For 11 crystals that contain phosphorus, I calculated the volume per atom and density with MACE-MPA-0, using MACE. The values are collected below. It should be kept in mind that such calculations do not show whether every one of these crystals can be made. Some are known only as hypothetical structures.

| crystal | structure | volume per atom (Å³) | density (g/cm³) |
|---|---|---|---|
| Mg2P2O7 | C2/m | 10.998 | 3.055 |
| CdP2O6 | C2/c | 13.565 | 3.677 |
| ZnAlCuP2 | Pmmm | 18.540 | 3.902 |
| YCu2PS2 | I4/mmm | 20.830 | 4.133 |
| GaIn3As2P2 | Cm | 26.554 | 4.893 |
| MgAgP | Pnma | 17.737 | 5.091 |
| LaCuPS | P4/nmm | 19.460 | 5.663 |
| CdAgPO4 | Cmcm | 13.106 | 5.706 |
| BiP | WC type | 25.193 | 7.908 |
| CeRh2P2 | P4/nmm | 16.516 | 8.202 |
| TaWMoP3 | P3m1 | 14.594 | 10.499 |

The density does not follow the volume per atom in any recognisable pattern here. The density of a crystal is its mean atomic mass over its volume per atom. If these are expressed in u and Å³, the quotient times 1.6605 yields g/cm³. Of the crystals listed, 3 contain oxygen. Their mean volume per atom is 12.556 Å³, while the others have a mean of 19.928 Å³. The largest volume per atom in the table belongs to GaIn3As2P2 (26.554 Å³), and the smallest to Mg2P2O7 (10.998 Å³).